### Films with (010) faces: work function and density of states near the Fermi level

The work function and density of states near the Fermi level shown here for 10 films with (010) faces were not measured but calculated, with optB88-vdW as implemented in SIESTA. The calculations used structures that had previously been relaxed with PBE.

```
crystal        crystal structure                     film  work function (eV)  DOS within 0.2 eV of the Fermi level (states/eV per atom)
TiMo(010)                      –  12 Å, Ti at the surface                4.19                                                       1.22
HfTiSi4(010)                Amm2                    3.6 Å                4.48                                                       0.89
WMo(010)                    Cmmm                   18.0 Å                4.51                                                       0.68
Ca2GeSn(010)                Amm2                    9.4 Å                2.80                                                       0.61
ZrSiGe(010)                 Fdd2                    9.1 Å                3.47                                                       0.59
HfTiVN3(010)                Imm2                    4.4 Å                2.92                                                       0.46
Ni3P2Cl2(010)               C2/m                    6.3 Å                5.47                                                       0.45
NiPtSi2(010)              Pmc2_1                   17.6 Å                4.69                                                       0.44
Ti6CN5(010)                 C2/m                    4.5 Å                3.11                                                       0.43
Zr3CN2(010)                 Immm                    9.3 Å                2.62                                                       0.24
```

The largest work function in the table was found for Ni3P2Cl2(010) (5.47 eV), the smallest for Zr3CN2(010) (2.62 eV). Ordering the crystals by work function did not bring their density of states near the Fermi level into any evident pattern. Among the crystals in the table, 3 contain nitrogen. Their mean work function was 2.88 eV, while that of the others was 4.23 eV.